## Table of crystals of space group P3m1 with elastic constant C33 and linear thermal expansion coefficient at 300 K

I computed elastic constant C33 and linear thermal expansion coefficient at 300 K for 11 crystals of space group P3m1 with PBEsol, using VASP 6.6.1. The results are in the table. The mean atomic mass column comes straight from the formula.

| crystal | mean atomic mass (u) | C33 (GPa) | linear thermal expansion at 300 K (×10⁻⁶/K) |
|---|---|---|---|
| TiSi3C4 | 22.5 | 450 | 2 |
| YScGaN3 | 40.9 | 378 | 11 |
| AlNiCu | 49.7 | 300 | 15 |
| ZrSiC2 | 35.8 | 226 | 3 |
| Al2InP2N | 40.8 | 193 | 4 |
| Si2Ge | 42.9 | 181 | 3 |
| Si5Sn | 43.2 | 168 | 3 |
| In3P2N | 70.1 | 150 | 5 |
| Al3Sb2P | 59.2 | 121 | 3 |
| Cd2HgS3 | 86.9 | 95 | 3 |
| ZnHg2Te3 | 141.6 | 77 | 6 |

The elastic constant C33 ranges from 77 GPa for ZnHg2Te3 to 450 GPa for TiSi3C4. Crystals with a higher elastic constant C33 mostly have a lower mean atomic mass. One exception: YScGaN3 has a higher elastic constant C33 than ZrSiC2, 378 GPa against 226 GPa, but its mean atomic mass is higher, 40.9 u against 35.8 u. A further case is AlNiCu and Al2InP2N. AlNiCu has a higher elastic constant C33 than Al2InP2N (300 GPa vs. 193 GPa), while its mean atomic mass is higher (49.7 u vs. 40.8 u).